**Calculated values for crystals that contain sulfur, band gaps**

This memo covers 19 crystals that contain sulfur. Their band gaps come from PBE+D3 calculations run in Quantum ESPRESSO and are given in the table that follows. Keep in mind that the geometries come from an earlier relaxation with PBEsol. Unlike the other columns, the mean atomic mass needs no calculation, since the formula alone determines it.

```
crystal,mean atomic mass (u),band gap (eV)
SrLi2SnS4 (I-42m),43.6,2.50
Al2S3 (R-3c),30.0,2.48
NaLaS2 (I4_1/amd),56.5,2.42
LiAlS2 (R3m),24.5,1.59
Mg2TeS (P3m1),52.1,1.54
CdZnS2 (P-4m2),60.5,1.51
CdZnS2 (P3m1),60.5,1.45
Zn4Te2SeS (Amm2),78.5,0.95
Cd5SeS4 (R3m),76.9,0.75
Cu3BiS3 (R-3),70.8,0.66
CuSbS2 (Pnma),62.4,0.64
In2S3 (R-3c),65.2,0.54
ZnHgS2 (P3m1),82.5,0.46
Bi3Se2S (P-3m1),136.2,0.00
Sb3Se2S (P-3m1),92.5,0.00
ZnCu2SnSe2S2 (C2),66.7,0.00
ZnCu2SnSe2S2 (P-4),66.7,0.00
Hg5TeSe2S2 (R3m),135.3,0.00
Mg3Hg5SeS7 (P3m1),86.2,0.00
```

In most rows, a larger band gap is paired with a lower mean atomic mass. Treat this as a tendency, not a rule. When Zn4Te2SeS and In2S3 are compared, the tendency is reversed: Zn4Te2SeS has the larger band gap, 0.95 eV against 0.54 eV, yet its mean atomic mass is higher, 78.5 u against 65.2 u. The 8 crystals that contain selenium have a mean band gap of 0.21 eV. The others average 1.44 eV.